**Crystals of space group P6_3mc that contain carbon and their calculated lattice parameter a and formation energy**

The table below lists the lattice parameter a and formation energy of 9 crystals of space group P6_3mc that contain carbon, as calculated with r2SCAN in VASP 6.6.1.

| crystal | a (Å) | formation energy (eV/atom) |
|---|---|---|
| Zr2Mo2SiC3 | 3.208 | -0.546 |
| TiAlWC | 3.004 | -0.527 |
| HfSiC2 | 3.297 | -0.210 |
| CuCNO | 3.200 | -0.191 |
| Si2GeC3 | 3.127 | -0.120 |
| Si2SnC3 | 3.242 | 0.156 |
| Si2PbC3 | 3.281 | 0.464 |
| NbSbC2 | 3.394 | 0.584 |
| GePb3C2 | 3.963 | 1.135 |

The lattice parameter a is largest for GePb3C2, which reaches 3.963 Å, and smallest for TiAlWC, which has 3.004 Å. A general tendency may be observed here: the larger the lattice parameter a, the higher, as a rule, the formation energy. The tendency does not hold in every case. Compare Zr2Mo2SiC3 and Si2GeC3: the former has the larger lattice parameter a (3.208 Å against 3.127 Å), but its formation energy is lower (-0.546 eV/atom against -0.120 eV/atom). The lattice parameter a hardly distinguishes HfSiC2 (3.297 Å) from Si2PbC3 (3.281 Å). The formation energy, however, does: -0.210 eV/atom for HfSiC2, 0.464 eV/atom for Si2PbC3. The series Si2GeC3 3.127 Å, Si2SnC3 3.242 Å, Si2PbC3 3.281 Å differs only in one element, taken from successive rows of the same group. Along it, the lattice parameter a increases throughout.